The table lists the calculated density, volume per atom and formation energy of 7 crystals of space group F-43m, obtained with PBE in VASP. The mean atomic mass is not a calculated result but follows from the chemical formula.

| crystal | density (g/cm³) | mean atomic mass (u) | volume per atom (Å³) | formation energy (eV/atom) |
|---|---|---|---|---|
| ScTaIr6B | 17.78 | 154.45 | 14.4 | -0.702 |
| CaCu5 | 6.64 | 59.63 | 14.9 | -0.054 |
| NaSrLaWO6 | 5.59 | 52.94 | 15.7 | -2.580 |
| BaSrInBiSe6 | 5.33 | 102.26 | 31.9 | -0.706 |
| Cd2SeS | 5.00 | 83.96 | 27.9 | -0.620 |
| ZnCo4CuS8 | 4.73 | 44.37 | 15.6 | -0.460 |
| KLiTi4O8 | 3.59 | 26.11 | 12.1 | -2.693 |

In most cases the density is higher where the mean atomic mass is higher. BaSrInBiSe6 departs from this: its mean atomic mass is higher than that of CaCu5 (102.26 u against 59.63 u), yet its density is lower (5.33 g/cm³ against 6.64 g/cm³). More room per atom, 31.9 Å³ in BaSrInBiSe6 against 14.9 Å³ in CaCu5, accounts for the lower density of BaSrInBiSe6, despite its heavier atoms.